## Crystals of four elements: calculated band gap and effective hole mass

The table below gives the band gap and effective hole mass for 10 crystals of four elements, all of them calculated with PBE in VASP 6.6.1.

```
crystal      structure  band gap (eV)  hole mass (mₑ)
Ba3HfTi2O9        Cmmm            2.0            1.22
La3Si2N3O4       I-4m2            1.2            1.07
Li4PbSe2I2      P4/mmm            0.9            0.95
Lu2Y2N3F3           Pm            2.0            0.91
HfSnPb2O6         P4mm            2.5            0.72
NbSi2BiO8        I-4m2            1.1            0.58
Cd2Pb3Se2S3        R3m            0.6            0.35
Zn4CdSe4S          R3m            0.7            0.31
Zn3Be2Te3S2         Cm            0.5            0.27
Ga7InAs3P5          Cm            0.8            0.13
```

On the whole, the effective hole mass rises with the band gap: where the band gap is larger, the effective hole mass is mostly larger too. An exception is HfSnPb2O6: its band gap of 2.5 eV is larger than that of La3Si2N3O4 (1.2 eV), but its effective hole mass is smaller, 0.72 mₑ compared with 1.07 mₑ. The calculated band gap is smallest for Zn3Be2Te3S2, with 0.5 eV, and largest for HfSnPb2O6, with 2.5 eV. Averaged over the 3 crystals that contain sulfur, the band gap is 0.6 eV. For the other crystals the mean is 1.5 eV.